# Calculated maximum zone-centre phonon frequency without LO shift, density and volume per atom of crystals that contain silicon

The table lists the maximum zone-centre phonon frequency without LO shift, density and volume per atom of 14 crystals that contain silicon, all calculated with PBE in CP2K.

| crystal | structure | max. phonon at Γ, no LO shift (cm⁻¹) | density (g/cm³) | volume per atom (Å³) |
|---|---|---|---|---|
| TiPtSi | half-Heusler | 288.4 | 8.8 | 17.10 |
| NiAuSi4 | P4/mmm | 335.9 | 6.4 | 15.81 |
| HfNbSi2 | R-3m | 373.1 | 7.5 | 18.03 |
| Ni2Si | antifluorite | 387.9 | 6.4 | 12.56 |
| SiGe3 | P2/m | 439.9 | 4.4 | 23.06 |
| SiGe | P2_1/m | 478.7 | 3.8 | 22.09 |
| SiGe2C | P-4m2 | 553.3 | 4.5 | 16.99 |
| Si2GeC | P-4m2 | 607.7 | 3.8 | 15.33 |
| Si3GeO8 | C2/m | 874.6 | 4.6 | 8.48 |
| Si3C5 | P-43m | 888.5 | 3.2 | 9.27 |
| ZrHfSi2O8 | I-4m2 | 979.4 | 5.7 | 11.02 |
| CdSiN2 | R3m | 1040.9 | 5.5 | 12.63 |
| ScAlSi2O7 | C2 | 1047.3 | 3.4 | 10.72 |
| Si2CO6 | C2 | 1138.2 | 2.9 | 10.60 |

Where the maximum zone-centre phonon frequency without LO shift was higher, the density was usually lower. The tendency did not hold for ZrHfSi2O8 and SiGe. ZrHfSi2O8 had a maximum zone-centre phonon frequency without LO shift of 979.4 cm⁻¹ and a density of 5.7 g/cm³, while SiGe had 478.7 cm⁻¹ and 3.8 g/cm³, so the higher maximum zone-centre phonon frequency without LO shift came with the higher density. The maximum zone-centre phonon frequency without LO shift ranged from 288.4 cm⁻¹ for TiPtSi to 1138.2 cm⁻¹ for Si2CO6.